The table lists the volume per atom, Debye temperature and longitudinal speed of sound of 15 crystals of two elements, calculated with PBEsol in the unnamed plane-wave code.

```
crystal   structure  volume per atom (Å³)  elastic Debye temperature (K)  longitudinal speed of sound (km/s)
GeO2           Pa-3                 8.712                         772.72                                 8.3
Ta2N          P-31m                13.097                         442.47                                 5.7
WP2           P-6m2                16.163                         415.40                                 5.7
V7Fe         I4/mmm                12.420                         411.59                                 6.4
CoCu2        I4/mmm                11.026                         400.46                                 5.4
Sn3N4          P31c                16.897                         358.86                                 5.5
AlPt3    Cu3Au type                14.532                         338.91                                 4.8
Re3W         P4/mmm                14.913                         338.08                                 5.1
HfOs      CsCl type                16.765                         337.79                                 4.7
ZrAg         P4/nmm                19.378                         311.01                                 4.8
CaLi2      P6_3/mmc                27.147                         305.10                                 5.0
TiRe2      P6_3/mmc                15.904                         297.08                                 5.1
Sn5C3         P-43m                20.036                         284.47                                 4.6
NbAg4          I4/m                16.738                         249.20                                 4.3
PdTe2     CdI2 type                23.914                         216.53                                 3.6
```

Looking at the Debye temperature column, the highest value belongs to GeO2 (772.72 K) and the lowest to PdTe2 (216.53 K). On the whole, the longitudinal speed of sound is higher where the Debye temperature is higher. AlPt3 goes against this tendency. Its Debye temperature is higher than that of TiRe2 (338.91 K against 297.08 K), yet its longitudinal speed of sound, 4.8 km/s, is lower than the 5.1 km/s of TiRe2.